### Table of density and minimum direct gap for crystals that contain niobium

10 crystals that contain niobium with their density and minimum direct gap, calculated with LDA in GPAW 26.7.0.

| crystal | density (g/cm³) | minimum direct gap (eV) |
|---|---|---|
| Li3NbO4 (I-43m) | 4.15 | 4.119 |
| Nb3Al3N8 (P-6) | 4.15 | 1.428 |
| LiNbO3 (cubic perovskite) | 4.20 | 2.489 |
| NbCu3S4 (P-43m) | 4.46 | 2.104 |
| LiNbS2 (P6_3/mmc) | 4.54 | 1.608 |
| NaNbO3 (cubic perovskite) | 4.60 | 2.425 |
| LuNbSi2O8 (I-4m2) | 5.91 | 3.058 |
| LuNbO4 (I4_1/amd) | 6.88 | 4.056 |
| NbAlPb2O6 (Amm2) | 8.85 | 1.655 |
| NbRuBi (half-Heusler) | 11.33 | 1.460 |

Density shows no clear dependence on minimum direct gap among these crystals. For the 3 crystals that contain lithium, the mean density is 4.30 g/cm³, compared with 6.60 g/cm³ for the rest.